## Crystals that contain scandium: calculated band gap, formation energy and effective hole mass

Table 1 lists the band gap, formation energy and effective hole mass of 15 crystals that contain scandium. I calculated all values with PBE in VASP 6.6.1.

```
crystal             band gap (eV)  formation energy (eV/atom)  hole mass (mₑ)
ScAl2GaSiO8 (Cm)            3.503                      -2.687             4.0
Sc2ZrPbO6 (R32)             2.472                      -2.822             3.4
ScInCdO4 (Imma)             1.839                      -2.128             2.3
Sc2ZrPbO6 (Pmn2_1)          3.058                      -2.963             2.0
ScTaO4 (I-4m2)              2.709                      -3.199             1.9
ScInN2 (I-42d)              1.800                      -0.752             1.7
ScTaO4 (P2_1/c)             3.701                      -3.190             1.4
LaScTiSnO6 (F-43m)          2.352                      -2.821             0.9
ScAl3O6 (P-3m1)             4.074                      -3.074             0.8
Sc2Ga2InN5 (R-3m)           0.963                      -0.671             0.7
Sc3Al3In2N8 (Pm)            1.723                      -1.055             0.7
ScAlGa4N6 (P3m1)            2.192                      -0.779             0.7
Sc4GaN5 (R-3m)              0.371                      -1.516             0.6
Y2ScAlN4 (I4/mmm)           0.464                      -1.375             0.4
Sc2GeSnTe5 (Cm)             0.463                      -0.707             0.2
```

At -0.671 eV/atom, the formation energy of Sc2Ga2InN5 is the highest in the table. The lowest formation energy, -3.199 eV/atom, belongs to ScTaO4 (I-4m2). I observe a general tendency for the formation energy to be lower in crystals whose band gap is larger, with some exceptions. An exception is ScInN2: its band gap of 1.800 eV is larger than that of Sc4GaN5 (0.371 eV), but its formation energy is higher, -0.752 eV/atom compared with -1.516 eV/atom. As is common for PBE, the calculated band gaps are expected to be smaller than measured ones.